Minimum direct gap and formation energy for a set of crystals that contain chlorine

We report the minimum direct gap and formation energy of 9 crystals that contain chlorine, calculated at the r2SCAN+D3(BJ) level with GPAW 26.7.0. Unlike the other columns, the mean atomic mass follows from the composition.

```
crystal	structure	minimum direct gap (eV)	mean atomic mass (u)	formation energy (eV/atom)
K2SnI4BrCl	I4mm	0.7	91.1	-1.362
Te3Cl2	P2_1/c	1.6	90.7	-0.413
Zn3Bi2S2Cl8	C2/m	3.2	64.1	-1.099
HfCl4	P2/c	4.4	64.1	-2.163
Se3Cl2	P2_1/c	1.9	61.6	-0.257
K2CdCl2F2	P4/mmm	4.8	42.8	-2.353
PCl2	P-1	2.8	34.0	-0.707
S3Cl2	P2_1/c	2.1	33.4	-0.192
Ca2H2BrCl	P4mm	4.4	32.9	-1.729
```

The formation energy ranges from −2.353 eV/atom for K2CdCl2F2 to −0.192 eV/atom for S3Cl2. As a general tendency, the formation energy is lower in crystals whose minimum direct gap is larger. An exception appears for S3Cl2 and K2SnI4BrCl, where S3Cl2 has the larger minimum direct gap (2.1 eV against 0.7 eV) but a higher formation energy (−0.192 eV/atom against −1.362 eV/atom). Replacing one element by its heavier group neighbours lowers the formation energy each time: S3Cl2 −0.192 eV/atom, Se3Cl2 −0.257 eV/atom, Te3Cl2 −0.413 eV/atom.